The table lists surface energy, mean nearest-neighbour distance and band gap for 8 films with (11-20) faces that contain aluminium, all calculated at the PBE level with Quantum ESPRESSO 7.5.

```json
[
  {"crystal": "NbAl(11-20)", "crystal structure": "WC type", "film": "8.8 Å", "surface energy (J/m²)": 1.82, "mean nearest-neighbour distance (Å)": 2.7749, "band gap (eV)": 0.0},
  {"crystal": "AlBN2(11-20)", "crystal structure": "P3m1", "film": "4.3 Å", "surface energy (J/m²)": 1.35, "mean nearest-neighbour distance (Å)": 1.5785, "band gap (eV)": 1.9},
  {"crystal": "AlIn2AsP2(11-20)", "crystal structure": "P3m1", "film": "10.4 Å", "surface energy (J/m²)": 0.61, "mean nearest-neighbour distance (Å)": 2.4773, "band gap (eV)": 1.1},
  {"crystal": "Al4AuPd(11-20)", "crystal structure": "R-3m", "film": "8.5 Å", "surface energy (J/m²)": 1.20, "mean nearest-neighbour distance (Å)": 2.5411, "band gap (eV)": 0.0},
  {"crystal": "YScAlN3(11-20)", "crystal structure": "P3m1", "film": "8.0 Å", "surface energy (J/m²)": 2.01, "mean nearest-neighbour distance (Å)": 2.0651, "band gap (eV)": 0.8},
  {"crystal": "AlAg(11-20)", "crystal structure": "WC type", "film": "5.9 Å", "surface energy (J/m²)": 0.82, "mean nearest-neighbour distance (Å)": 2.6607, "band gap (eV)": 0.0},
  {"crystal": "AlB3N4(11-20)", "crystal structure": "P3m1", "film": "4.1 Å", "surface energy (J/m²)": 1.39, "mean nearest-neighbour distance (Å)": 1.5268, "band gap (eV)": 1.7},
  {"crystal": "InAlN2(11-20)", "crystal structure": "P3m1", "film": "6.7 Å", "surface energy (J/m²)": 1.32, "mean nearest-neighbour distance (Å)": 1.9144, "band gap (eV)": 1.1}
]
```

Plotted against each other, mean nearest-neighbour distance and surface energy show no clear pattern for these crystals.